Band gap and electron affinity for a set of films with (10-10) faces

Below you will find 14 films with (10-10) faces with their band gap and electron affinity, all of them computed with r2SCAN in VASP. The relaxation of the structures was done separately, with PBEsol, before these calculations.

\begin{tabular}{lrrrr}
\hline
crystal & crystal structure & film & band gap (eV) & electron affinity (eV) \\
\hline
SiC(10-10) & wurtzite & 10.7 Å, H-capped & 3.135 & 2.0 \\
BN(10-10) & wurtzite & 8.8 Å & 4.291 & 2.3 \\
MgS(10-10) & P6\_3mc & 6.9 Å & 3.734 & 2.8 \\
SnC(10-10) & P6\_3mc & 12.3 Å, H-capped & 1.810 & 2.8 \\
MgSe(10-10) & wurtzite & 14.6 Å & 3.225 & 3.3 \\
InP(10-10) & wurtzite & 3.6 Å & 2.109 & 3.3 \\
InSb(10-10) & wurtzite & 4.0 Å & 1.416 & 3.6 \\
Pb4SeS3(10-10) & R-3m & 3.6 Å & 0.951 & 3.6 \\
LiSbTe2(10-10) & P-3m1 & 7.4 Å & 1.160 & 4.0 \\
Al2InN3(10-10) & – & 8 Å, In at the surface & 0.781 & 4.1 \\
In3Sb2As(10-10) & – & 12 Å, As at the surface & 0.816 & 4.2 \\
SiGe5C6(10-10) & P31m & 14.3 Å & 0.378 & 4.2 \\
BP(10-10) & wurtzite & 11.0 Å & 0.713 & 4.4 \\
SiO2(10-10) & P3\_221 & 11.4 Å & 3.172 & 4.5 \\
\hline
\end{tabular}

SiO2(10-10) has the largest electron affinity in the table, 4.5 eV, and SiC(10-10) the smallest, 2.0 eV. The band gap and the electron affinity mostly move in opposite directions here: when the band gap is larger, the electron affinity tends to be smaller. This does not hold for SiO2(10-10) and Pb4SeS3(10-10). Although SiO2(10-10) has a larger band gap, 3.172 eV against 0.951 eV, its electron affinity of 4.5 eV is larger than the 3.6 eV of Pb4SeS3(10-10). MgSe(10-10) and SiO2(10-10) have nearly the same band gap (3.225 eV and 3.172 eV), but clearly different electron affinities: 3.3 eV against 4.5 eV.